Net spin moment per atom, density of states near the Fermi level, volume per atom and density computed for a set of crystals of space group P-6

The table lists the net spin moment per atom, density of states near the Fermi level, volume per atom and density of 8 crystals of space group P-6, calculated with PBE in VASP.

```
crystal,net moment per atom (μB),DOS within 0.2 eV of the Fermi level (states/eV per atom),volume per atom (Å³),density (g/cm³)
Pd3Ru3Si2Ge,0.1,0.88,14.5,9.55
Ba2CuS3,0.2,0.67,35.6,3.38
Ca2CuS3,0.2,0.67,27.7,2.40
Sr2CuS3,0.2,0.65,31.3,2.96
Co3Pd3Si2Ge,0.3,0.90,13.1,8.82
Co6SiGeSn,0.6,1.03,12.8,8.24
Mn6AlBSb,1.2,0.99,12.6,7.16
Co4AgRh,1.3,0.84,12.7,9.71
```

The highest density of states near the Fermi level in the table belongs to Co6SiGeSn, at 1.03 states/eV per atom, and the lowest to Sr2CuS3, at 0.65 states/eV per atom. Most crystals with a larger volume per atom show a lower density of states near the Fermi level. The tendency does not hold for Co3Pd3Si2Ge and Co4AgRh. Although Co3Pd3Si2Ge has a larger volume per atom, 13.1 Å³ against 12.7 Å³, its density of states near the Fermi level of 0.90 states/eV per atom is higher than the 0.84 states/eV per atom of Co4AgRh. The series Ca2CuS3 0.67 states/eV per atom, Sr2CuS3 0.65 states/eV per atom, Ba2CuS3 0.67 states/eV per atom has a density of states near the Fermi level that rises at some steps and falls at others. Crystals that contain sulfur, 3 in number, have a mean density of states near the Fermi level of 0.66 states/eV per atom, while the rest average 0.93 states/eV per atom.